Shear modulus, maximum zone-centre phonon frequency without LO shift and elastic constant C12 of elemental crystals

The values in the following table are the shear modulus, maximum zone-centre phonon frequency without LO shift and elastic constant C12 of 9 elemental crystals. I obtained them from PBE calculations carried out in the unnamed plane-wave code.

```
crystal,shear modulus (GPa),"max. phonon at Γ, no LO shift (cm⁻¹)",C12 (GPa)
C (diamond),518,1289.36,123.9
Fe (hcp),188,324.51,173.3
Rh (hcp),105,237.23,157.6
Si (diamond),62,502.43,56.7
Ti (hcp),46,178.15,85.3
Ge (diamond),43,273.19,36.8
Pd (hcp),36,205.79,159.9
Sb (R-3m),23,146.14,23.6
Sn (diamond),21,174.11,26.2
```

No crystal here exceeds the shear modulus of C, which is 518 GPa, and none falls below that of Sn, which is 21 GPa. Where one crystal has a higher maximum zone-centre phonon frequency without LO shift than another, its shear modulus is usually higher too. The tendency does not hold for Si and Fe: with 502.43 cm⁻¹ the maximum zone-centre phonon frequency without LO shift of Si is higher than the 324.51 cm⁻¹ of Fe, while the shear modulus of Si, 62 GPa, is lower than that of Fe, 188 GPa.